# Calculated change in volume per atom and substitution energy of point defects in crystals that contain sulfur

The table holds calculated change in volume per atom and substitution energy of 15 point defects in crystals that contain sulfur. Method: PBEsol. Program: unnamed code.

| crystal | crystal structure | defect | change in volume (%) | substitution energy (eV) |
|---|---|---|---|---|
| GeS2 | Fdd2 | In-doped, cell of 36 atoms | −5.750 | 0.890 |
| ReMoTe2S2 | Imm2 | Cl-doped, cell of 24 atoms | −0.096 | 0.572 |
| TiS | WC type | Cl-doped, cell of 54 atoms | 0.083 | 1.378 |
| CdCu2SiS4 | Pmn2_1 | Sb-doped, cell of 32 atoms | 3.390 | 2.519 |
| FeCu2SnS4 | Fmm2 | Al-doped, cell of 32 atoms | −1.651 | −1.635 |
| Hg2SeS | P3m1 | Al-doped, cell of 32 atoms | −0.647 | −1.293 |
| ZnS | zinc blende | Ge-doped, cell of 32 atoms | 2.292 | 2.245 |
| Cu2ZnSnS4 | I-42m | Pb-doped, cell of 40 atoms | 4.131 | 1.512 |
| Co5NiS8 | F-43m | Au-doped, cell of 56 atoms | 1.513 | 1.343 |
| SnS2 | Fd-3m | C-doped, cell of 24 atoms | −0.502 | 5.238 |
| Na2SO4 | Fddd | Cl-doped, cell of 28 atoms | 10.342 | 3.056 |
| Ga2S3 | Cc | Cd-doped, cell of 30 atoms | 1.238 | 1.324 |
| Ag2S3 | Fdd2 | Cu-doped, cell of 30 atoms | −5.540 | −0.343 |
| Ag3SO4F | P-43m | Na-doped, cell of 36 atoms | −0.457 | −3.634 |
| In2Ag2Se3S | C2 | O-doped, cell of 32 atoms | −2.846 | −0.517 |

Cl-doped Na2SO4 has the largest change in volume per atom in the table, 10.342 %. The smallest change in volume per atom belongs to In-doped GeS2, with −5.750 %. A larger change in volume per atom mostly goes with a higher substitution energy. Na-doped Ag3SO4F does not follow this. Its change in volume per atom is larger than that of In-doped GeS2, −0.457 % against −5.750 %. Yet its substitution energy is lower: −3.634 eV against 0.890 eV. 3 crystals contain silver. Their mean change in volume per atom is −2.948 %. For the others it is 1.195 %. All defects are neutral. Energies refer to exchange of atoms with the pure elements.